Computed elastic constant C44, Young's modulus and Poisson's ratio of selected crystals that contain oxygen

For 8 crystals that contain oxygen, the elastic constant C44, Young's modulus and Poisson's ratio were calculated in LAMMPS 22 Jul 2025 with rigid-ion Morse. The results are tabulated here.

\begin{tabular}{lrrrr}
\hline
crystal & structure & C44 (GPa) & Young's modulus (GPa) & Poisson's ratio \\
\hline
SiGeO4 & F-43m & 62.67 & 111 & 0.3503 \\
Zr4TiO10 & R-3m & 223.38 & 358 & 0.2910 \\
BaSrZrGeO6 & F-43m & 110.55 & 244 & 0.2819 \\
SnO2 & rutile & 125.46 & 296 & 0.2690 \\
SrTiO3 & P4/mbm & 125.90 & 243 & 0.2605 \\
TiO2 & P4\_2/mnm & 134.83 & 331 & 0.2569 \\
Ba3TiSn2O9 & P4/mmm & 106.57 & 231 & 0.2542 \\
Zn2Ni3O5 & R-3m & 112.40 & 288 & 0.2507 \\
\hline
\end{tabular}

For SiGeO4 the Poisson's ratio is 0.3503, the highest Poisson's ratio listed. For Zn2Ni3O5 it is 0.2507, the lowest Poisson's ratio listed. Across these crystals, the Young's modulus does not follow the Poisson's ratio in any clear way. TiO2 (0.2569) and Ba3TiSn2O9 (0.2542) match in Poisson's ratio. Their Young's modulus differs: 331 GPa for TiO2, 231 GPa for Ba3TiSn2O9.